**Notes on volume per atom and density in crystals that contain boron**

Calculated volume per atom and density for 11 crystals that contain boron (LDA, CP2K). The mean atomic mass needs no calculation beyond the formula.

```
crystal    structure  mean atomic mass (u)  volume per atom (Å³)  density (g/cm³)
AlBP2           Amm2                 24.93                18.472            2.242
Al3BN4            Cm                 18.47                 9.027            3.398
AlB3N4          Amm2                 14.43                 6.833            3.507
BN          wurtzite                 12.41                 5.768            3.572
Al3Ga2BN6       P3m1                 26.27                 9.799            4.452
Al2InB3N6       P31m                 23.77                 8.676            4.550
ScB5As6         Amm2                 45.71                15.280            4.968
AlBSb2          P3m1                 70.33                22.667            5.152
B2SbN             Cm                 39.35                12.222            5.346
AlGa2BSb4         Cm                 83.03                25.079            5.498
Ga3InBSb5        R3m                 94.36                26.820            5.842
```

Of all entries, Ga3InBSb5 shows the highest density (5.842 g/cm³) and AlBP2 the lowest (2.242 g/cm³). Most crystals with a higher density have a higher mean atomic mass too, but the trend is not strict. BN goes against this: its density is higher than that of AlBP2 (3.572 g/cm³ against 2.242 g/cm³), yet its mean atomic mass of 12.41 u is lower than the 24.93 u of AlBP2. Volume per atom: 18.472 Å³ for AlBP2, 5.768 Å³ for BN. The extra room taken by each atom in AlBP2 outweighs their greater mass, which makes it the less dense crystal. Mean density: 5.460 g/cm³ for the 4 crystals that contain antimony, 3.813 g/cm³ for the rest.